We take 9 crystals that contain aluminium and compare their density of states near the Fermi level and Fermi velocity, calculated with PBE using Elk 10.4.9. The atoms sit where a prior PBEsol relaxation put them.

```
crystal	DOS within 0.2 eV of the Fermi level (states/eV per atom)	mean Fermi velocity (×10⁵ m/s)
TiAlCu2 (P4mm)	0.6	3.6
TiAl2 (P-3m1)	0.9	3.9
TiAlAg2 (P4mm)	0.6	3.9
TiNbAl2 (I4/mmm)	0.7	4.0
AlNiRh (P3m1)	0.6	4.5
LiAl (Fd-3m)	0.2	5.5
Al3Rh (Cu3Au type)	0.3	6.1
ZnAl2Pt (P-3m1)	0.4	8.3
AlCu (Cmmm)	0.3	8.6
```

As the density of states near the Fermi level goes up, the Fermi velocity mostly goes down. The trend fails for TiNbAl2 and TiAlCu2. TiNbAl2 leads in density of states near the Fermi level, 0.7 states/eV per atom to 0.6 states/eV per atom, and yet its Fermi velocity of 4.0 ×10⁵ m/s is higher than the 3.6 ×10⁵ m/s of TiAlCu2. Looking at Fermi velocity, the range runs from 3.6 ×10⁵ m/s for TiAlCu2 up to 8.6 ×10⁵ m/s for AlCu.